Here we give calculated distance to the site's neighbours and change in volume per atom for 8 point defects in crystals that contain gallium. All values come from PBE+D3 runs in CP2K.

| crystal | crystal structure | defect | mean distance to neighbours (Å) | change in volume (%) |
|---|---|---|---|---|
| GaInAs2 | R3m | 25% Zn, −1% biaxial strain in the (0001) plane | 2.4607 | -1.82 |
| AlGaIn2Sb4 | Cm | Hg-doped, cell of 32 atoms | 2.8060 | 0.42 |
| GaInSbAs | Pmm2 | 25% Cd, −1.5% biaxial strain in the (001) plane | 2.7032 | 0.69 |
| Ga2InAsP2 | P3m1 | 25% Si | 2.5032 | 1.28 |
| GaAlN2 | P3m1 | 16.7% Ge | 2.0651 | 1.65 |
| GaIn2As3 | P3m1 | 5.56% Te | 2.8972 | 2.08 |
| AlGa3O6 | R3 | 8.33% Sn | 2.1411 | 3.32 |
| GaInCu2Se4 | I-4 | Pb-doped, cell of 32 atoms | 2.8925 | 5.25 |

The largest distance to the site's neighbours in the table belongs to GaIn2As3 with 5.56% Te (2.8972 Å), the smallest to GaAlN2 with 16.7% Ge (2.0651 Å). Here the distance to the site's neighbours does not follow the change in volume per atom in any obvious way. For the 3 crystals that contain aluminium, the mean distance to the site's neighbours is 2.3374 Å, compared with 2.6914 Å for all other entries.